### Computed mean nearest-neighbour distances for crystals that contain sulfur

Below: mean nearest-neighbour distances for 16 crystals that contain sulfur, as calculated with LDA in CP2K. Mean atomic mass was not a result of the runs. It was worked out from each formula.

```
crystal            mean atomic mass (u)  mean nearest-neighbour distance (Å)
CuS2 (R-3m)                          43                                 2.31
Cu3PS4 (Pm)                          44                                 2.16
FeS (P4/nmm)                         44                                 2.13
GeS2 (I-42d)                         46                                 2.21
Ag2PS4N (Cm)                         49                                 2.02
HgSO4 (Pmn2_1)                       49                                 1.61
Si2Se3S (P1)                         54                                 2.20
Na2In3AgS6 (C2/m)                    58                                 2.64
CdS (P3_221)                         72                                 2.55
In4CdAs4S (R3m)                      90                                 2.57
Cd5PbSe3S3 (Cm)                      92                                 2.55
Sb4Te2Se3S (Pm)                     101                                 2.81
InSbTe2S (R3m)                      105                                 2.83
Mo4Te7S (Pm)                        109                                 2.63
Hg4Te2SeS (P-42m)                   146                                 2.63
Hg5Te4S (R3m)                       155                                 2.72
```

A higher mean atomic mass tended to go with a larger mean nearest-neighbour distance in this table. One case ran the other way: Ag2PS4N, with the higher mean atomic mass (49 u against 43 u for CuS2), had a mean nearest-neighbour distance of 2.02 Å, smaller than the 2.31 Å of CuS2. For HgSO4 and Cu3PS4 the tendency did not hold either. The mean atomic mass was 49 u for HgSO4 and 44 u for Cu3PS4, so the mean atomic mass of HgSO4 was higher. The mean nearest-neighbour distance was 1.61 Å for HgSO4 and 2.16 Å for Cu3PS4, so the mean nearest-neighbour distance of HgSO4 was smaller. InSbTe2S came out with the largest mean nearest-neighbour distance (2.83 Å), while HgSO4 had the smallest mean nearest-neighbour distance (1.61 Å).